The maximum atomic spin moment, change in volume per atom and distance to the site's neighbours shown for the following 16 point defects in crystals that contain indium were obtained by calculation, with PBE as the method and VASP as the code.

| crystal | crystal structure | defect | max. spin moment of an atom (μB) | change in volume (%) | mean distance to neighbours (Å) |
|---|---|---|---|---|---|
| InSb | Cmc2_1 | 25% Ti, +3.6% biaxial strain in the (11-20) plane | 0.85 | −2.543 | 2.809 |
| Ga4In2As5P | Pm | Ti-doped, cell of 24 atoms | 0.69 | −1.260 | 2.492 |
| GaInSbAs | P3m1 | Ti-doped, cell of 32 atoms | 0.57 | −0.958 | 2.643 |
| AlIn3O6 | R3 | Mo-doped, cell of 40 atoms | 2.25 | −0.195 | 2.122 |
| InFe2Co4Sb | R-3m | Hg-doped, cell of 32 atoms | 2.94 | 0.104 | 2.776 |
| In2S3 | R-3c | P-doped, cell of 30 atoms | 0.23 | 0.633 | 2.667 |
| Al2InN3 | Cmc2_1 | Hg-doped, cell of 36 atoms | 0.29 | 0.677 | 2.323 |
| InNi2SbO6 | R3 | 25% Zn | 1.58 | 0.881 | 2.153 |
| InAlN2 | P3m1 | 6.25% C | 0.26 | 1.019 | 2.025 |
| Al2GaInP4 | P-42m | Pb-doped, cell of 32 atoms | 0.10 | 1.271 | 2.689 |
| InCoO3 | P6_3/mmc | Mg-doped, cell of 30 atoms | 1.48 | 1.417 | 2.057 |
| In2FeS4 | spinel | Ag-doped, cell of 28 atoms | 3.37 | 1.993 | 2.517 |
| Sc2Al2InN5 | R-3m | Cd-doped, cell of 40 atoms | 0.14 | 2.455 | 2.283 |
| GaInCu2O4 | P-3m1 | Hg-doped, cell of 32 atoms | 0.09 | 4.517 | 2.337 |
| VInO3 | R32 | 16.7% F | 2.15 | 4.867 | 2.159 |
| InGaZnO4 | R3m | P-doped, cell of 28 atoms | 0.27 | 5.016 | 2.418 |

Among these crystals, Ag-doped In2FeS4 has the largest maximum atomic spin moment (3.37 μB) and Hg-doped GaInCu2O4 the smallest (0.09 μB). In this table, the maximum atomic spin moment and the change in volume per atom show no clear relation to each other. Of the crystals listed, 5 contain gallium. Their mean maximum atomic spin moment is 0.34 μB, compared with 1.41 μB for the others.